For 6 crystals of space group Pmn2_1 that contain germanium, the table gives the Poisson's ratio and lattice parameter c as calculated with PBEsol in the unnamed plane-wave code.

```
crystal,Poisson's ratio,c (Å)
SiGe7,0.2232,6.87
Ge7Sn,0.2386,7.07
Ge7C,0.2386,6.59
HfGeO4,0.2856,4.61
CoPtSiGe,0.2959,5.97
NiPtSiGe,0.3153,5.87
```

Of all the crystals listed, NiPtSiGe has the highest Poisson's ratio (0.3153) and SiGe7 the lowest (0.2232). On the whole, the Poisson's ratio is lower where the lattice parameter c is larger. Compare Ge7Sn with SiGe7. The lattice parameter c of Ge7Sn is larger (7.07 Å against 6.87 Å), while its Poisson's ratio is higher (0.2386 against 0.2232).